The mean nearest-neighbour distances shown in the table for 9 crystals of space group P3m1 are not measured but computed, using PET-OMAD-S as implemented in UPET. The mean atomic mass requires no calculation of the crystal at all, since it follows from the formula.

```
crystal     mean nearest-neighbour distance (Å)  mean atomic mass (u)
WMo                                      2.6852                   140
Cd3HgSe4                                 2.6375                   107
Cd4Te2SeS                                2.6582                   102
Si3Ge3Sn2                                2.4731                    67
Ga2InSbN2                                2.1265                    67
AlGa2As2N                                2.1814                    55
Si3GeSn2C4                               2.0162                    44
B3As2N                                   1.8265                    33
Al2B2SbN3                                1.7406                    30
```

Crystals with a higher mean atomic mass tend to have a larger mean nearest-neighbour distance as well, although this is a tendency rather than a strict rule. Cd3HgSe4 and Cd4Te2SeS run against this tendency. Cd3HgSe4 has the higher mean atomic mass (107 u against 102 u), while its mean nearest-neighbour distance of 2.6375 Å is smaller than the 2.6582 Å of Cd4Te2SeS. Of all the crystals in the table, WMo has the largest mean nearest-neighbour distance, at 2.6852 Å, whereas Al2B2SbN3 has the smallest mean nearest-neighbour distance, at 1.7406 Å.